Band gaps of crystals that contain lead

Calculations with RPBE in GPAW gave the band gaps listed here for 6 crystals that contain lead. All calculations use crystal structures relaxed previously with LDA. The mean atomic mass is not a calculated result but follows from the formula.

```
crystal,structure,band gap (eV),mean atomic mass (u)
AlCo2Pb2,P-3m1,0.00,111.8
PbC,R-3m,0.00,109.6
TaNb2PbO6,Amm2,0.00,67.0
Pb2SeS,R-3m,0.21,131.4
PbTe,rock salt,0.76,167.4
ZrTiPb2O6,P4mm,1.71,64.9
```

Within this table, the band gap does not follow the mean atomic mass in any clear way.